Computed maximum gap near the Fermi level and defect formation energy of point defects in crystals that contain arsenic

The table lists the maximum gap near the Fermi level and defect formation energy of 8 point defects in crystals that contain arsenic, calculated with PBEsol in CP2K.

```
crystal	crystal structure	defect	max. gap near the Fermi level (eV)	defect formation energy (eV)
Al6GaAs6P	Cm	P-on-As antisite (site 6 of 6), cell of 28 atoms	1.428	-0.2
B6As	R-3m	As-on-B antisite (next to 6 B), cell of 56 atoms	1.216	4.5
Al2GaAs3	I-4m2	Ga interstitial, cell of 31 atoms	1.178	2.6
AlGa4As4P	Cm	Ga vacancy (site 1 of 4), cell of 29 atoms	0.831	3.1
Al3Ga2InAs6	Cm	O interstitial, cell of 25 atoms	0.687	-1.5
Al2AsP	R3m	P-on-Al antisite (next to 1 As and 3 P), cell of 28 atoms	0.662	2.8
KSnAs	P6_3mc	Li interstitial, cell of 25 atoms	0.340	0.4
LiAsSe2	C2/m	Li vacancy, cell of 31 atoms	0.210	2.9
```

The maximum gap near the Fermi level ranges from 0.210 eV for the Li vacancy in LiAsSe2 to 1.428 eV for the P-on-As antisite in Al6GaAs6P. Knowing the maximum gap near the Fermi level of a crystal here says little about its defect formation energy. Splitting the table, the 4 crystals that contain gallium give a mean maximum gap near the Fermi level of 1.031 eV and the others a mean of 0.607 eV.

The energies refer to neutral defects and to exchange of atoms with the pure elements.